The table below lists the Young's modulus, transverse speed of sound, formation energy and Poisson's ratio of 10 crystals that contain copper. All values were calculated with PBEsol in SIESTA 5.4.2.

| crystal | Young's modulus (GPa) | transverse speed of sound (km/s) | formation energy (eV/atom) | Poisson's ratio |
|---|---|---|---|---|
| Al2CuRu (P4/mmm) | 232.24 | 3.64 | -0.48 | 0.270 |
| TiAlCoCu (P4mm) | 187.15 | 3.32 | -0.38 | 0.310 |
| Zn2NiCuS8 (P-1) | 121.94 | 3.24 | -0.50 | 0.298 |
| Al3CuP2Se2 (P-4m2) | 88.13 | 3.08 | -0.56 | 0.312 |
| LiCuSi (P-62m) | 95.65 | 3.02 | -0.10 | 0.315 |
| HfAlCu (half-Heusler) | 177.42 | 2.86 | -0.25 | 0.272 |
| Cu2AgRh (P2/m) | 165.58 | 2.42 | 0.19 | 0.346 |
| CuPd3 (Pmmm) | 152.49 | 2.20 | -0.04 | 0.371 |
| Cu3AsSe4 (P-43m) | 49.40 | 1.78 | 0.00 | 0.390 |
| NiCu2PbS4 (I-4) | 42.25 | 1.64 | -0.27 | 0.410 |

A tendency was apparent for the formation energy to be lower in crystals whose transverse speed of sound was higher. This did not hold for Cu2AgRh and NiCu2PbS4. The transverse speed of sound of Cu2AgRh, 2.42 km/s, exceeded that of NiCu2PbS4, 1.64 km/s, but the formation energy of Cu2AgRh was higher, at 0.19 eV/atom against -0.27 eV/atom. Another exception involved Al2CuRu and Al3CuP2Se2. Although Al2CuRu had the higher transverse speed of sound, at 3.64 km/s against 3.08 km/s for Al3CuP2Se2, its formation energy of -0.48 eV/atom was higher than the -0.56 eV/atom found for Al3CuP2Se2. Among these crystals, Al3CuP2Se2 had the lowest formation energy (-0.56 eV/atom) and Cu2AgRh the highest (0.19 eV/atom). A similar transverse speed of sound did not imply a similar formation energy: Al3CuP2Se2 and LiCuSi, with 3.08 km/s and 3.02 km/s, had a formation energy of -0.56 eV/atom and -0.10 eV/atom respectively.